The table lists the ionisation energy and electron affinity of 11 sheets that contain sulfur, calculated with HSE06 in VASP. The crystal structures had been relaxed with PBE beforehand.

| crystal | ionisation energy (eV) | electron affinity (eV) |
|---|---|---|
| P2Te2S | 4.8 | 3.71 |
| Bi6Te6Se2S | 6.0 | 4.50 |
| HfTeS | 4.8 | 4.53 |
| Bi2Sb2Te3S3 | 5.7 | 4.67 |
| Zr2TeSeS2 | 5.3 | 4.78 |
| Bi3Sb3Se8S | 6.0 | 4.88 |
| Sn2SeS3 | 7.1 | 5.11 |
| Bi4TeS5 | 6.7 | 5.14 |
| SnSeS | 6.8 | 5.22 |
| Ti2SeS3 | 6.9 | 5.55 |
| ZrSnS4 | 7.2 | 6.07 |

In most cases, a crystal whose electron affinity is larger also has a higher ionisation energy. Compare Zr2TeSeS2 with Bi6Te6Se2S: the electron affinity is 4.78 eV and 4.50 eV, so Zr2TeSeS2 has the larger electron affinity. The ionisation energy of Zr2TeSeS2 (5.3 eV) is nevertheless lower than that of Bi6Te6Se2S (6.0 eV). Mean ionisation energy: 7.0 eV for the 3 crystals that contain tin, 5.8 eV for the rest.